# Calculated effective hole mass, minimum direct gap, formation energy and effective electron mass of crystals of three elements

For 10 crystals of three elements, the table gives the effective hole mass, minimum direct gap, formation energy and effective electron mass as we calculate them with PW91, using VASP.

```
crystal           structure  hole mass (mₑ)  minimum direct gap (eV)  formation energy (eV/atom)  electron mass (mₑ)
Al3In2Sb5               R3m            0.07                     0.34                      -0.156               0.030
MgGeN2                 R-3m            0.71                     2.67                      -0.369               0.396
Al2AsP                  R3m            0.28                     2.12                      -0.594               0.328
TiNiGe         half-Heusler            0.87                     1.31                      -0.696               0.918
HfPtGe         half-Heusler            0.30                     1.06                      -0.984               0.253
TaSbO5                   Pm            2.04                     1.75                      -2.106               0.471
ScAlO3     cubic perovskite            0.65                     2.24                      -2.962               0.627
ScAlO3               P4/mbm            0.69                     2.23                      -3.145               0.812
ScAlO3                 C2/c            0.94                     3.93                      -3.281               2.622
LaLuO3               I4/mcm            0.71                     3.03                      -3.558               1.026
```

As a tendency, the table pairs a higher formation energy with a smaller effective electron mass. MgGeN2 and HfPtGe go against this tendency. The formation energy of MgGeN2 is higher (-0.369 eV/atom against -0.984 eV/atom), yet its effective electron mass is larger (0.396 mₑ against 0.253 mₑ). Of all entries, Al3In2Sb5 shows the highest formation energy (-0.156 eV/atom) and LaLuO3 the lowest formation energy (-3.558 eV/atom).